Computed estimated Vickers hardness and elastic constant C33 of crystals that contain aluminium

For 16 crystals that contain aluminium, the table reports the estimated Vickers hardness and elastic constant C33. These are calculated values: the unnamed code was used with r2SCAN throughout.

```
crystal             estimated Vickers hardness (GPa)  C33 (GPa)
Al2GaN3 (P3m1)                                  19.0     398.71
GaAlN2 (P3m1)                                   18.5     404.78
AlGa2N3 (I-4m2)                                 17.9     288.81
Al5AsN4 (I-4)                                   14.8     259.30
Al3PN2 (P3m1)                                   11.2     344.81
Al5AsP4 (I-4)                                    7.6     133.08
Al3As2P (I-4m2)                                  7.1     122.77
Al3Ga3SbAs5 (P3m1)                               6.6     145.91
Al4SbAs2P (P-42m)                                6.4     111.94
Al4SbAs2P (P3m1)                                 6.2     155.32
Al2InAs2P (P3m1)                                 6.1     145.32
Al3SbAs2 (P3m1)                                  6.0     138.11
Al6Sb3As2P (P3m1)                                5.7     135.13
GaAlSb2 (P3m1)                                   5.0     120.43
AlIn3As3N (P3m1)                                 4.7     142.88
AlGaInSb3 (P6_3mc)                               4.2     110.13
```

The elastic constant C33 ranges from 110.13 GPa for AlGaInSb3 to 404.78 GPa for GaAlN2. The elastic constant C33 and the estimated Vickers hardness tend to go together in this table: a higher elastic constant C33 usually comes with a higher estimated Vickers hardness. AlIn3As3N and Al4SbAs2P (P-42m) go against this tendency. The elastic constant C33 of AlIn3As3N (142.88 GPa) is higher than that of Al4SbAs2P (P-42m) (111.94 GPa), yet its estimated Vickers hardness (4.7 GPa) is lower than the estimated Vickers hardness of Al4SbAs2P (P-42m) (6.4 GPa). Al4SbAs2P (P3m1) and Al5AsP4 also go against the tendency. Of the two, Al4SbAs2P (P3m1) has the higher elastic constant C33 (155.32 GPa versus 133.08 GPa), and still its estimated Vickers hardness is lower, with 6.2 GPa for Al4SbAs2P (P3m1) against 7.6 GPa for Al5AsP4. If the table is split into the 6 crystals that contain nitrogen and the rest, the mean elastic constant C33 is 306.55 GPa for the first group and 131.81 GPa for the second.